For 10 films with (110) faces, this entry gives electron affinity, band gap and ionisation energy as obtained from PBE calculations in GPAW. All structures were first relaxed with r2SCAN.

```
crystal      crystal structure    film  electron affinity (eV)  band gap (eV)  ionisation energy (eV)
ScN(110)           zinc blende  10.3 Å                   2.056           1.53                    3.59
AlSb(110)          zinc blende   8.7 Å                   3.878           0.84                    4.72
InAs(110)          zinc blende   8.6 Å                   3.859           0.94                    4.80
GaP(110)           zinc blende  17.5 Å                   4.116           1.15                    5.27
ZnSiP2(110)              I-42d   5.7 Å                   5.146           0.33                    5.48
CdO(110)           zinc blende   9.0 Å                   5.083           0.52                    5.60
AlN(110)           zinc blende   9.3 Å                   2.920           2.69                    5.61
NaNO2(110)                Imm2   6.1 Å                   2.938           2.75                    5.69
BN(110)            zinc blende   5.1 Å                   3.793           2.49                    6.28
K2SiF6(110)              Fm-3m   5.7 Å                   1.402           6.80                    8.20
```

A larger electron affinity goes, on the whole, with a smaller band gap. NaNO2(110) runs against this tendency: its electron affinity of 2.938 eV is larger than that of ScN(110) (2.056 eV), yet its band gap, 2.75 eV, is larger than the 1.53 eV of ScN(110). The band gap ranges from 0.33 eV for ZnSiP2(110) to 6.80 eV for K2SiF6(110).